### The densities of states near the Fermi level of crystals that contain gallium

This table gives the densities of states near the Fermi level of 7 crystals that contain gallium. The figures were calculated, using LDA within ABINIT. Before these calculations, the structures were relaxed using PBE, which is not the method used for the values here. We include the mean atomic mass for comparison, but it is derived from the formula rather than from the calculations.

```
crystal             DOS within 0.2 eV of the Fermi level (states/eV per atom)  mean atomic mass (u)
GaP (rock salt)                                                         0.552                  50.3
LiGa2Rh (Heusler)                                                       0.423                  62.3
Al2GaSbN4 (P3m1)                                                        0.417                  37.7
Al2Ga (Immm)                                                            0.403                  41.2
GaP (I-4m2)                                                             0.339                  50.3
GaBC (P-6m2)                                                            0.269                  30.8
GaBi (zinc blende)                                                      0.139                 139.4
```

Knowing the mean atomic mass of a crystal here tells us little about its density of states near the Fermi level.